We report the mean nearest-neighbour distance and density of 18 crystals that contain zirconium. The values were obtained from rev-vdW-DF2 calculations in VASP 6.6.1. The column for mean atomic mass is derived from the formula, not from the calculations.

```
crystal         structure  mean nearest-neighbour distance (Å)  density (g/cm³)  mean atomic mass (u)
ZrS2             P6_3/mmc                                2.586              3.9                  51.8
Zr2TiMoS8            P2/m                                2.463              4.0                  48.6
ZrHfBrCl5              Cm                                2.536              4.1                  65.9
ZrSn2S6             P-3m1                                2.584              4.2                  57.9
ZrSn3S8                Pm                                2.578              4.2                  58.7
ZrI4                P-43m                                2.692              4.3                 119.8
ZrGeSn2Se4S4         P3m1                                2.626              4.9                  70.4
ZrSn3Se4S4          P-3m1                                2.653              5.0                  74.3
ZrSnSe3S             P3m1                                2.673              5.3                  79.8
ZrSe2                R-3m                                2.697              5.3                  83.1
ZrHf2S6             P-3m1                                2.551              5.3                  71.2
Zr2Pb2Te3Se3         Amm2                                2.797              6.2                 121.7
ZrTe2           CdI2 type                                2.904              6.4                 115.5
ZrWMo2Se8            Pmm2                                2.567              7.1                  91.6
ZrHfPtSe6              R3                                2.602              7.2                 104.3
ZrWSnTe6             P3m1                                2.874              7.4                 128.8
ZrZn2         cubic Laves                                2.747              7.4                  74.0
ZrTaC2             P4/mmm                                2.276             10.3                  74.0
```

Crystals with a higher mean atomic mass tend to have a higher density as well. A departure from this pattern appears for ZrI4 and ZrZn2. The mean atomic mass is higher for ZrI4 (119.8 u) than for ZrZn2 (74.0 u), yet the density is lower for ZrI4 (4.3 g/cm³) than for ZrZn2 (7.4 g/cm³). For ZrI4, the volume per atom is 46.425 Å³. For ZrZn2, it is 16.520 Å³. This difference explains why ZrI4 is the less dense crystal although its atoms are heavier. Density is the mean atomic mass divided by the volume per atom. The comparison of Zr2Pb2Te3Se3 with ZrTaC2 also departs from the tendency. The mean atomic mass is 121.7 u for Zr2Pb2Te3Se3 and 74.0 u for ZrTaC2, so it is higher for Zr2Pb2Te3Se3. The density of Zr2Pb2Te3Se3, 6.2 g/cm³, is nonetheless lower than the 10.3 g/cm³ obtained for ZrTaC2. Although Zr2Pb2Te3Se3 has heavier atoms than ZrTaC2, its density is lower. The reason is the volume per atom, which is 32.532 Å³ for Zr2Pb2Te3Se3 and 11.929 Å³ for ZrTaC2. Density is mean atomic mass over this volume, so the larger volume outweighs the heavier atoms. The highest density in the table belongs to ZrTaC2, at 10.3 g/cm³, and the lowest density to ZrS2, at 3.9 g/cm³.